# Computed band gaps for crystals that contain calcium

For 13 crystals that contain calcium, the band gaps were calculated with PBEsol using FLEUR, and the results are given in the table. The calculations were carried out on structures that had already been relaxed with r2SCAN. The column of mean atomic masses is given by the formula of each crystal rather than by the calculations. With PBEsol, band gaps are in general underestimated relative to measured values.

```
crystal             mean atomic mass (u)  band gap (eV)
CaCl2 (Pnnm)                        37.0           5.35
SrCaZr2O6 (P4/mmm)                  40.6           3.27
Ca2ZrPbO6 (Fm-3m)                   47.5           2.84
Ca2AuBrO2 (R-3m)                    64.8           2.82
CaZrTiPbO6 (I-4)                    48.2           2.53
Ba2Sr2CaO5 (Cm)                     57.0           2.39
CaAlAsO (P6_3mc)                    39.5           2.04
CaTi2PbO6 (I-42m)                   43.9           1.87
Ca3GeN (Pm-3m)                      41.4           0.00
CaCuP (P6_3/mmc)                    44.9           0.00
CaCuSb (P6_3/mmc)                   75.1           0.00
CaMg3 (Fm-3m)                       28.2           0.00
Ca3PbO (Pm-3m)                      68.7           0.00
```

For the crystals considered here, mean atomic mass and band gap vary largely independently of each other.